## Sheets that contain bismuth: band gap and mean nearest-neighbour distance

In this section we look at 17 sheets that contain bismuth, whose band gap and mean nearest-neighbour distance were calculated with PBE+D3(BJ) in the unnamed plane-wave code and are given in the table below.

```
crystal                                form  band gap (eV)  mean nearest-neighbour distance (Å)
TaBiS4                             3 layers          0.000                               2.4940
In2BiSb                            2 layers          0.000                               3.0463
NbIr2BiS8                      single layer          0.207                               2.4213
Bi2Sb2Te5S                         3 layers          0.318                               2.9389
BiSbTe3                            3 layers          0.355                               3.0580
BiSbSe3       parallel, Se over a deeper Se          0.376                               2.8618
Bi2Se3                             3 layers          0.396                               2.9026
Bi3SbTe6                           3 layers          0.406                               3.0629
Bi4SeS5                            3 layers          0.428                               2.7850
BiSb3Te5S                          2 layers          0.440                               2.8122
Bi2Sb4Te9                          2 layers          0.457                               3.0311
MnBi2Te4                       single layer          0.615                               2.9671
Bi3Sb3Te5Se4                   single layer          0.723                               2.9548
Bi3SbTe3Se3                    single layer          0.869                               2.9217
Bi2TeSe2                       single layer          1.184                               2.9423
Bi2I5Br                        single layer          2.568                               3.0213
LiBiBr2Cl2                         2 layers          2.824                               2.6639
```

In the table, Bi3SbTe6 has the largest mean nearest-neighbour distance and NbIr2BiS8 the smallest, with values of 3.0629 Å and 2.4213 Å respectively. In this table, the band gap and the mean nearest-neighbour distance show no clear relation to each other.